Work function and surface energy of films that contain tungsten

The table below lists the work function and surface energy of 15 films that contain tungsten, all calculated with r2SCAN in GPAW 26.7.0.

| crystal | crystal structure | film | work function (eV) | surface energy (J/m²) |
|---|---|---|---|---|
| WMoC(100) | Pca2_1 | 12.1 Å | 4.221 | 3.13 |
| WSiGe(100) | I4mm | 4.9 Å | 4.894 | 2.25 |
| WGe2(100) | I4/mmm | 8.3 Å | 4.855 | 2.06 |
| ZrWSi2(010) | Pmc2_1 | 14.9 Å | 3.434 | 1.89 |
| AlWMo(100) | I4mm | 8.1 Å | 4.046 | 3.02 |
| W2B(101) | I4/mcm | 7.2 Å | 4.299 | 3.46 |
| NbW(010) | Cmmm | 4.5 Å | 4.604 | 2.80 |
| WMoSi3Ge(010) | Amm2 | 6.8 Å | 4.302 | 2.19 |
| TaWMo(010) | Amm2 | 9.0 Å | 4.656 | 3.09 |
| WMo(001) | Imma | 17.8 Å | 4.725 | 3.23 |
| Ir3W(0001) | P6_3/mmc | 11.0 Å | 5.425 | 2.76 |
| WMo2(0001) | CdI2 type | 10.9 Å | 3.995 | 3.23 |
| WMoSi2C4(11-20) | P3m1 | 6.2 Å | 4.719 | 2.13 |
| Ta2W2Mo3(110) | C2/m | 4.4 Å | 4.416 | 3.24 |
| HfWO4(010) | Cmmm | 13.9 Å | 3.236 | 0.93 |

For surface energy, the extremes are W2B(101) (3.46 J/m²), with the highest value, and HfWO4(010) (0.93 J/m²), with the lowest value. Knowing the work function of a crystal in this set tells you little about its surface energy. Despite nearly matching work function (4.725 eV for WMo(001), 4.719 eV for WMoSi2C4(11-20)), the two differ clearly in surface energy, with 3.23 J/m² and 2.13 J/m². Splitting the table, the 4 entries that contain silicon come out at a mean surface energy of 2.11 J/m², compared with 2.81 J/m² for the remainder.